## Longitudinal speed of sound and shear modulus across a set of crystals that contain zinc

None of the values in this table are measured. The longitudinal speed of sound and shear modulus of these 8 crystals that contain zinc come from MACE-MPA-0+D3(BJ) calculations carried out in MACE 0.3.16.

```
crystal      structure  longitudinal speed of sound (km/s)  shear modulus (GPa)
ZnCdHg2Te4        Pmm2                                 3.0                 13.7
ZnHgSe2            R3m                                 3.3                 15.3
ZnSe          wurtzite                                 4.4                 26.1
ZnWO4            F-43m                                 4.7                  7.6
Mg2Zn3Cd3O8         Pm                                 5.3                 28.8
MgZnCdO3          P3m1                                 5.4                 29.3
ZnCdSnO4          Pmma                                 5.5                 46.4
ZnGa6SiN8           Pm                                 7.2                 99.8
```

- A higher shear modulus usually goes with a higher longitudinal speed of sound in this table. This is a tendency, and it has exceptions.
- ZnHgSe2 and ZnWO4 run against this: ZnHgSe2 has the higher shear modulus (15.3 GPa against 7.6 GPa), yet its longitudinal speed of sound is lower (3.3 km/s against 4.7 km/s).
- If we sort the table by shear modulus, ZnGa6SiN8 comes out on top with 99.8 GPa and ZnWO4 at the bottom with 7.6 GPa.